Listed below are 12 crystals of space group I4/mmm with their volume per atom and density, calculated in VASP at the LDA level. The column of mean atomic mass is derived from the formula alone.

```
crystal  volume per atom (Å³)  density (g/cm³)  mean atomic mass (u)
Ir                       14.1             22.6                   192
Hf                       20.7             14.3                   178
Cs                       96.3              2.3                   133
LaRu2P2                  16.8              8.0                    81
MoGe2                    14.6              9.1                    80
WSi2                     13.2             10.1                    80
Ti2Ag                    16.0              7.0                    68
BaC2                     21.8              4.1                    54
NbH                       9.7              8.1                    47
Sc                       24.3              3.1                    45
SrC2                     17.8              3.5                    37
ScAl3                    17.0              3.1                    31
```

The volume per atom ranges from 9.7 Å³ for NbH to 96.3 Å³ for Cs. Across the table, the density mostly decreases as the volume per atom increases. Compared with Ti2Ag, Hf has a larger volume per atom (20.7 Å³ against 16.0 Å³) but a density that is higher (14.3 g/cm³ against 7.0 g/cm³). This pair runs against the tendency. Although the atoms of Hf take up more room than those of Ti2Ag, Hf is the denser crystal. The reason is the mean atomic mass, 178 u for Hf and 68 u for Ti2Ag. Density is this mass divided by the volume per atom. The comparison of BaC2 with ScAl3 gives a further exception. Although the volume per atom of BaC2 is larger (21.8 Å³ against 17.0 Å³), its density is higher than that of ScAl3 (4.1 g/cm³ against 3.1 g/cm³). Density equals mean atomic mass over volume per atom. For BaC2 the mass is 54 u, for ScAl3 it is 31 u. The heavier atoms of BaC2 make it denser than ScAl3 despite its larger volume per atom. With LDA, calculated volumes are usually a little too small, which makes the densities a little too high.